The calculations cover 16 crystals of space group Pm that contain palladium. They were run with PET-OMat-S in UPET 0.3.1. The table collects the resulting shear modulus, minimum optical phonon frequency, longitudinal speed of sound and Poisson's ratio.

| crystal | shear modulus (GPa) | min. optical phonon at Γ (cm⁻¹) | longitudinal speed of sound (km/s) | Poisson's ratio |
|---|---|---|---|---|
| Co3PdSi3Ge | 74 | 127.06 | 6.16 | 0.31 |
| Ni3PdSi4 | 61 | 125.22 | 6.14 | 0.33 |
| CoPd3B4 | 57 | 95.34 | 5.68 | 0.37 |
| TaNb2PdSi4 | 52 | 82.27 | 5.48 | 0.36 |
| Fe3Co4Pd | 62 | 80.31 | 5.44 | 0.35 |
| Pd4Ir4Si7Ge | 73 | 59.11 | 5.17 | 0.31 |
| Pd3PtSi4 | 59 | 61.61 | 5.17 | 0.33 |
| Co3PdGe4 | 58 | 97.13 | 5.12 | 0.32 |
| Pd4Si3Ge | 48 | 81.23 | 5.08 | 0.34 |
| Ni4Pd3Si | 40 | 84.58 | 4.92 | 0.39 |
| Ni2Pd2SiGe3 | 46 | 85.87 | 4.86 | 0.34 |
| Ni2PdRuGe4 | 45 | 84.32 | 4.77 | 0.35 |
| Pd3Pt2RuSi3 | 61 | 52.28 | 4.73 | 0.34 |
| MnFe4Pd3Pt2 | 72 | 72.69 | 4.67 | 0.30 |
| Pd4SiGe3 | 44 | 83.90 | 4.64 | 0.34 |
| Zn3Pd3GeSn | 19 | 45.80 | 3.72 | 0.41 |

Crystals with a higher shear modulus mostly have a lower Poisson's ratio. This is a tendency, not a strict rule. One exception is CoPd3B4 against Pd4SiGe3. CoPd3B4 has the higher shear modulus (57 GPa against 44 GPa). Yet its Poisson's ratio is higher: 0.37 against 0.34. The range of the Poisson's ratio runs from 0.30 for MnFe4Pd3Pt2 to 0.41 for Zn3Pd3GeSn.